Minimum direct gaps of crystals of two elements

GPAW 26.7.0 calculations with LDA provided the minimum direct gaps of the 9 crystals of two elements in the table. The structures used here had been relaxed previously with a separate method, PBEsol. Values of the mean atomic mass were not calculated but follow from the composition stated in the formula.

| crystal | structure | mean atomic mass (u) | minimum direct gap (eV) |
|---|---|---|---|
| K3P | P6_3/mmc | 37.1 | 0.3 |
| IrAs2 | P2_1/c | 114.0 | 1.0 |
| NaS | P-62m | 27.5 | 1.6 |
| Na2S | antifluorite | 26.0 | 2.4 |
| LiO | Pnma | 11.5 | 2.9 |
| GeO2 | P3_121 | 34.9 | 3.4 |
| ZnCl2 | Pna2_1 | 45.4 | 3.8 |
| SiO2 | Ima2 | 20.0 | 5.8 |
| SrF2 | Pnma | 41.9 | 7.0 |

The minimum direct gap ranges from 0.3 eV for K3P to 7.0 eV for SrF2. The mean atomic mass does not vary in any consistent way with the minimum direct gap among these crystals.